**Lattice parameter c and bulk modulus of crystals with the wurtzite structure**

For 12 crystals with the wurtzite structure I calculated the lattice parameter c and bulk modulus with WC, using SIESTA, and collected the results below. Mean atomic mass is listed for reference. It follows from the formula.

```
crystal   c (Å)  mean atomic mass (u)  bulk modulus (GPa)
MgTe     7.4090                 75.95                37.2
InSb     7.6029                118.29                43.1
GaSb     7.1384                 95.74                50.3
GeSn     7.1216                 95.67                52.6
AlSb     7.1846                 74.37                54.7
InAs     7.1050                 94.87                55.4
MgS      6.4399                 28.18                55.4
ZnSe     6.5835                 72.18                61.0
InP      6.8570                 72.90                65.2
CdS      6.6815                 72.23                69.4
InN      5.7622                 64.41               121.9
SiC      5.0723                 20.05               218.9
```

The bulk modulus runs from 37.2 GPa for MgTe up to 218.9 GPa for SiC. As a rule, though with exceptions, the bulk modulus is lower where the lattice parameter c is larger. This does not hold for InP and MgS, though: the lattice parameter c of InP is larger (6.8570 Å compared with 6.4399 Å), yet its bulk modulus is higher than that of MgS (65.2 GPa compared with 55.4 GPa).